The net spin moment per atom and ionisation energy of films that contain oxygen

The following table lists 14 films that contain oxygen together with their net spin moment per atom and ionisation energy, values that were obtained from HSE06 calculations carried out in the unnamed code. Before these calculations were carried out, the crystal structures had been relaxed with a different method, PBEsol.

```
crystal             crystal structure                     film  net moment per atom (μB)  ionisation energy (eV)
Ba3IrO6(010)                        –   12 Å, O at the surface                     0.300                     4.8
Ba3IrSeO5(010)                      –  12 Å, Se at the surface                     0.200                     4.6
Ba2CuP2Se2O6(001)                   –  13 Å, Se at the surface                     0.077                     6.5
Gd2O3(11-20)                    P-3m1                    3.7 Å                     2.800                     5.2
Ba3IrSO5(010)                       –   12 Å, S at the surface                     0.200                     4.6
Sr2Fe2Se2OF2(100)              I4/mmm                    4.0 Å                     0.889                     5.1
Ba2CoAg2Se2O2(100)             I4/mmm                    6.0 Å                     0.333                     3.5
MoO2(111)                           –    8 Å, O at the surface                     0.667                     6.0
Li2VAlO4(100)                    Pmmn                   10.1 Å                     0.250                     4.4
Mn2ZnO6(11-20)                  P-31m                    9.6 Å                     0.444                     7.1
GdNbO4(101)                    I4_1/a                    9.4 Å                     1.167                     6.3
Ba2CuP2O8(001)                      –   13 Å, O at the surface                     0.077                     6.7
Ba2CuP2S2O6(001)                    –   13 Å, S at the surface                     0.077                     7.2
HfVO4(001)                       P2_1                    5.0 Å                     0.167                     4.6
```

No clear relation between the net spin moment per atom and the ionisation energy emerges from these results. For the 7 crystals that contain barium, the net spin moment per atom averages 0.181 μB, whereas for the remaining crystals it averages 0.912 μB.